Worked example: the net spin moments per atom of crystals with the rock-salt structure

For 7 crystals with the rock-salt structure, the net spin moments per atom were computed with SCAN. The program used was VASP 6.6.1. The table summarises the results. Before these calculations were made, the structures were relaxed with PBEsol. Unlike the other columns, the mean atomic mass does not come from the calculations but from the formula of each crystal.

| crystal | net moment per atom (μB) | mean atomic mass (u) |
|---|---|---|
| MnTe | 2.361 | 91.27 |
| EuTe | 3.500 | 139.78 |
| FeO | 2.000 | 35.92 |
| TbAs | 2.998 | 116.93 |
| VSe | 1.498 | 64.96 |
| SmBi | 2.724 | 179.67 |
| SmS | 2.936 | 91.21 |

The net spin moment per atom ranges from 1.498 μB for VSe to 3.500 μB for EuTe. In most cases, a crystal whose mean atomic mass is higher also has a net spin moment per atom that is larger. The tendency does not hold for every pair. Compare SmBi and TbAs: SmBi has the higher mean atomic mass (179.67 u against 116.93 u), while its net spin moment per atom is smaller (2.724 μB against 2.998 μB).